**Calculated maximum atomic spin moment and volume per atom for crystals that contain aluminium**

The table below covers 6 crystals that contain aluminium. Its columns give the maximum atomic spin moment and volume per atom. None of these values was measured. They come from PBEsol calculations in GPAW 26.7.0.

```
crystal            max. spin moment of an atom (μB)  volume per atom (Å³)
Al3Co2Ir (P4/mmm)                             0.144                12.079
TiTaAl3Co (Amm2)                              0.626                14.611
TiAl2BiO6 (R3)                                0.723                10.362
AlCo3 (P-6m2)                                 1.655                11.180
Al2Co5Cu3 (Pm)                                1.667                11.434
YMn2Al3 (P6/mmm)                              2.460                16.788
```

YMn2Al3 has the largest volume per atom in the table, at 16.788 Å³. TiAl2BiO6 has the smallest volume per atom, at 10.362 Å³. There is no clear link between the maximum atomic spin moment and the volume per atom here.